### Calculated Poisson's ratio, Debye temperature and elastic constant C33 of crystals of space group R-3m

The table lists the Poisson's ratio, Debye temperature and elastic constant C33 of 8 crystals of space group R-3m, all calculated with MACE-MPA-0 in MACE.

```
crystal,Poisson's ratio,elastic Debye temperature (K),C33 (GPa)
AuSbO2,0.403,176.05,180.69
Sn2Se3S,0.257,216.62,65.13
TiSn3S8,0.267,301.11,88.07
Cu3Rh,0.318,365.49,261.77
SiGe,0.250,414.06,165.43
TiNbAl3Co3,0.305,447.98,267.94
V5CN4,0.357,624.49,385.79
MgAl2N2,0.296,720.12,388.89
```

The highest elastic constant C33 belongs to MgAl2N2 (388.89 GPa), the lowest elastic constant C33 to Sn2Se3S (65.13 GPa). Crystals with a higher elastic constant C33 mostly have a higher Debye temperature as well. Compare AuSbO2 with TiSn3S8: a higher elastic constant C33 for AuSbO2 (180.69 GPa against 88.07 GPa) comes with a lower Debye temperature (176.05 K against 301.11 K).